Crystals of space group P6_3/mmc and their density and mean nearest-neighbour distance

The table below lists density and mean nearest-neighbour distance for 9 crystals of space group P6_3/mmc, all calculated with PBE in SIESTA. Usually, volumes calculated with PBE are a little too large, so the densities are a little too low.

| crystal | density (g/cm³) | mean nearest-neighbour distance (Å) |
|---|---|---|
| CsMnI3 | 4.5 | 3.16 |
| InNi2 | 9.0 | 2.54 |
| CsMgBr3 | 3.8 | 2.94 |
| HfMo2N3 | 10.6 | 2.21 |
| TlAuO2 | 10.3 | 2.12 |
| BaTiS3 | 4.0 | 2.63 |
| LiTaS2 | 5.5 | 2.33 |
| ScGaO3 | 4.7 | 2.00 |
| NaLiTe2 | 4.1 | 3.05 |

Of the crystals listed, HfMo2N3 has the highest density, 10.6 g/cm³, and CsMgBr3 the lowest, 3.8 g/cm³. Crystals with a larger mean nearest-neighbour distance tend to have a lower density. Compared with CsMgBr3, CsMnI3 has a larger mean nearest-neighbour distance, 3.16 Å against 2.94 Å. Even so, its density of 4.5 g/cm³ is higher than that of CsMgBr3, 3.8 g/cm³.